**Computed Young's modulus and lattice parameter c of crystals of space group Fmm2 that contain germanium**

The following table gives the Young's modulus and lattice parameter c of 9 crystals of space group Fmm2 that contain germanium. The values are results of SevenNet-0 calculations carried out in SevenNet. The column of mean atomic mass derives from the formula alone, not from the calculations.

| crystal | Young's modulus (GPa) | mean atomic mass (u) | c (Å) |
|---|---|---|---|
| CdRh2GePb2 | 58 | 134.2 | 9.890 |
| NiIr3Si2Ge2 | 98 | 104.6 | 10.380 |
| V5W3Ge | 98 | 97.7 | 9.186 |
| W3Si4Ge2 | 155 | 89.9 | 8.027 |
| CdRh2Ge3 | 64 | 89.4 | 8.189 |
| Ag2HgGeSe2S2 | 28 | 88.9 | 12.038 |
| CdAg2GeSe2S2 | 29 | 77.9 | 12.087 |
| ZnAg2GeSe2S2 | 36 | 72.0 | 12.454 |
| MgAg2GeSe2S2 | 32 | 66.8 | 12.310 |

On the whole, the lattice parameter c is smaller where the Young's modulus is higher. The tendency fails for ZnAg2GeSe2S2 relative to Ag2HgGeSe2S2: the Young's modulus is higher for ZnAg2GeSe2S2 (36 GPa, as against 28 GPa), whereas the lattice parameter c is larger (12.454 Å, as against 12.038 Å). For the 4 crystals that contain sulfur, the mean Young's modulus comes to 31 GPa. The remaining crystals average 95 GPa.